For 14 films that contain zinc we calculated the minimum direct gap and electron affinity with LAK in VASP 6.6.1, and the results are gathered in the table below. The geometries were taken from an earlier relaxation with r2SCAN.

```
crystal          crystal structure    film  minimum direct gap (eV)  electron affinity (eV)
Mg5ZnO6(010)                  Cmmm   6.3 Å                    3.908                   1.838
CaZn2P2(11-20)               P-3m1   8.0 Å                    1.844                   2.688
Zn2BeS3(11-20)                P3m1   7.3 Å                    3.802                   2.798
Zn2BeTeS2(010)                Imm2   7.8 Å                    2.149                   2.921
ZnTe(110)              zinc blende  17.1 Å                    2.208                   3.145
ZnS(110)               zinc blende  15.4 Å                    3.243                   3.215
ZnBeHgTe3(010)                  Cm   8.5 Å                    1.984                   3.338
ZnHgTeSe(11-20)               P3m1   8.6 Å                    1.495                   4.154
MgZn2O3(010)                  Imm2  19.4 Å                    2.233                   4.169
ZnHgSe2(11-20)                P3m1   8.3 Å                    1.695                   4.218
ZnHgSeS(11-20)                P3m1   8.1 Å                    1.906                   4.255
ZnHgS2(11-20)                  R3m   7.9 Å                    1.922                   4.294
ZnO(110)                 rock salt   9.1 Å                    0.542                   4.823
Zn2AgBO4(100)                I-42m  11.8 Å                    1.139                   5.571
```

Of all the crystals in the table, Zn2AgBO4(100) has the largest electron affinity at 5.571 eV, while Mg5ZnO6(010) has the smallest at 1.838 eV. As a rule of thumb for this table, a larger minimum direct gap goes along with a smaller electron affinity, though not in every case. The tendency does not hold for MgZn2O3(010) and CaZn2P2(11-20). Although the minimum direct gap of MgZn2O3(010) is larger (2.233 eV against 1.844 eV), its electron affinity is larger than that of CaZn2P2(11-20) (4.169 eV against 2.688 eV).